Calculated defect formation energy, outward shift of the neighbours and maximum atomic spin moment across tellurium vacancies in crystals that contain tellurium

The table below collects the calculated defect formation energy, outward shift of the neighbours and maximum atomic spin moment of 7 tellurium vacancies in crystals that contain tellurium, obtained with rev-vdW-DF2 in VASP 6.6.1.

| crystal | crystal structure | defect | defect formation energy (eV) | mean outward shift of neighbours (Å) | max. spin moment of an atom (μB) |
|---|---|---|---|---|---|
| WMo3Te8 | P-6m2 | Te vacancy (site 2 of 4), cell of 35 atoms | 2.3 | 0.48 | 0.579 |
| VFeTe4 | P-6m2 | Te vacancy (next to 3 Fe), cell of 23 atoms | 0.8 | 0.39 | 1.435 |
| FeTe | P4/nmm | Te vacancy, cell of 31 atoms | 2.4 | 0.01 | 2.267 |
| CrMoTe4 | P-6m2 | Te vacancy (next to 3 Cr), cell of 23 atoms | 0.6 | 0.43 | 2.499 |
| CrTeSe | P3m1 | Te vacancy, cell of 26 atoms | 1.5 | 0.17 | 2.629 |
| CrTe2 | P-3m1 | Te vacancy, cell of 26 atoms | 1.7 | 0.18 | 2.840 |
| MnBi2Te4 | R-3m | Te vacancy (3-fold site), +3% biaxial strain in the (0001) plane, cell of 27 atoms | 1.6 | -0.20 | 4.200 |

With 4.200 μB, the Te vacancy in MnBi2Te4 has the largest maximum atomic spin moment in the table, and the Te vacancy in WMo3Te8 has the smallest, at 0.579 μB. As a rule, the outward shift of the neighbours tends to be smaller where the maximum atomic spin moment is larger. Against this tendency, the Te vacancy in CrTe2 has a larger maximum atomic spin moment than the Te vacancy in FeTe (2.840 μB against 2.267 μB) but a larger outward shift of the neighbours (0.18 Å against 0.01 Å). Defect energies refer to neutral defects, with atoms exchanged with the pure elements.